Results for films with (101) faces: density of states near the Fermi level and mean nearest-neighbour distance

This table collects calculated density of states near the Fermi level and mean nearest-neighbour distance for 9 films with (101) faces. The calculations used LDA and were carried out in VASP 6.6.1.

<table>
<tr><th>crystal</th><th>crystal structure</th><th>film</th><th>DOS within 0.2 eV of the Fermi level (states/eV per atom)</th><th>mean nearest-neighbour distance (Å)</th></tr>
<tr><td>AlNi2Cu(101)</td><td>–</td><td>8 Å, Al at the surface</td><td>0.637</td><td>2.429</td></tr>
<tr><td>Fe2B(101)</td><td>I4/mcm</td><td>7.9 Å</td><td>1.007</td><td>2.045</td></tr>
<tr><td>Ni2CuRu(101)</td><td>–</td><td>8 Å, Ru at the surface</td><td>1.487</td><td>2.433</td></tr>
<tr><td>CuO(101)</td><td>P4_2/mmc</td><td>5.0 Å</td><td>0.635</td><td>1.817</td></tr>
<tr><td>Hf10Ga2Si3(101)</td><td>–</td><td>10 Å, Ga at the surface</td><td>0.795</td><td>2.683</td></tr>
<tr><td>Hf10Si3Ge2(101)</td><td>–</td><td>10 Å, Ge at the surface</td><td>0.635</td><td>2.682</td></tr>
<tr><td>Ta2Ni(101)</td><td>I4/mcm</td><td>5.6 Å</td><td>1.065</td><td>2.490</td></tr>
<tr><td>Hf10Al2Si3(101)</td><td>–</td><td>10 Å, Al at the surface</td><td>0.812</td><td>2.689</td></tr>
<tr><td>Hf2Si(101)</td><td>I4/mcm</td><td>10.0 Å</td><td>0.653</td><td>2.671</td></tr>
</table>

- AlNi2Cu(101) and Ni2CuRu(101) have nearly the same mean nearest-neighbour distance (2.429 Å and 2.433 Å) but clearly different density of states near the Fermi level (0.637 states/eV per atom and 1.487 states/eV per atom).
- The mean nearest-neighbour distance and the density of states near the Fermi level show no clear relation in this table.
- Of the crystals listed, 3 contain nickel. Their mean density of states near the Fermi level is 1.063 states/eV per atom, while the others average 0.756 states/eV per atom.